**Computed minimum direct gap and volume per atom for crystals of space group Cm that contain oxygen**

For this sheet I ran WC calculations in SIESTA on 7 crystals of space group Cm that contain oxygen. The table gives the resulting minimum direct gap and volume per atom.

```
crystal,minimum direct gap (eV),volume per atom (Å³)
ScAl3O6,4.4,10.31
V2O5,1.5,11.94
BaSrTi2O6,2.3,12.24
Ta2O5,3.1,12.65
Nb2O5,2.5,12.72
Zr2HfTiO8,3.1,13.46
KNO2,2.5,18.66
```

In this table KNO2 has the largest volume per atom, 18.66 Å³, and ScAl3O6 the smallest, 10.31 Å³. The minimum direct gap and the volume per atom do not appear to be related in any clear way here.